## Mean nearest-neighbour distance and minimum direct gap for a set of crystals that contain hafnium

Consider 9 crystals that contain hafnium. For each of them, mean nearest-neighbour distance and minimum direct gap were calculated with PBE, using GPAW 26.7.0, and the results are collected in the table.

```
crystal            mean nearest-neighbour distance (Å)  minimum direct gap (eV)
HfTiPb2Se6 (Pmm2)                                 2.58                      0.6
KHf2BiO6 (Fm-3m)                                  2.24                      0.9
Sr2HfSnO6 (P4/m)                                  2.19                      3.8
HfNF (P-1)                                        2.08                      3.0
HfTiSn2O6 (Pmm2)                                  2.01                      1.6
Zr2HfTiO8 (P-42m)                                 2.01                      3.4
Zr3Hf3Si2O16 (C2)                                 1.90                      4.2
Hf2Si2SO7 (Cm)                                    1.77                      3.6
HfSiO4 (C2)                                       1.72                      4.5
```

- Of all entries, HfTiPb2Se6 shows the largest mean nearest-neighbour distance (2.58 Å), while HfSiO4 shows the smallest (1.72 Å).
- As a rule, though not without exceptions, a larger mean nearest-neighbour distance goes with a smaller minimum direct gap in this table.
- Sr2HfSnO6 runs against this trend. Its mean nearest-neighbour distance is larger than that of HfTiSn2O6 (2.19 Å against 2.01 Å), yet its minimum direct gap is larger (3.8 eV against 1.6 eV).

Not all of the crystals here need be makeable, and calculations of this kind cannot settle that. Some exist only on paper.